The calculated elastic constant C11 and Debye temperature of a set of crystals of space group P-3m1

What follows is a set of 8 crystals of space group P-3m1, with the elastic constant C11 and Debye temperature of each worked out by calculation with PBEsol in the unnamed code.

\begin{tabular}{lrr}
\hline
crystal & C11 (GPa) & elastic Debye temperature (K) \\
\hline
ZnNiSn2 & 137.6 & 279.40 \\
ZnNiGe2 & 154.4 & 317.87 \\
TaNbC & 462.7 & 439.70 \\
Sc2InN3 & 402.4 & 672.08 \\
Ti3C2N & 552.0 & 979.82 \\
ZrWN2 & 488.8 & 597.09 \\
ZnNiPb2 & 98.8 & 195.56 \\
Ba2SrF6 & 98.7 & 300.58 \\
\hline
\end{tabular}

Of all the crystals here, Ti3C2N has the highest elastic constant C11, at 552.0 GPa, and Ba2SrF6 the lowest elastic constant C11, at 98.7 GPa. On the whole, crystals with a higher elastic constant C11 also have a higher Debye temperature, though the rule is not strict.

The comparison of ZnNiSn2 with Ba2SrF6 goes against the trend. With 137.6 GPa to 98.7 GPa, ZnNiSn2 has the higher elastic constant C11, but with 279.40 K to 300.58 K, its Debye temperature is the lower of the two. Those 3 crystals that contain nitrogen come out at 481.1 GPa for the mean elastic constant C11, and the remaining crystals at 190.4 GPa.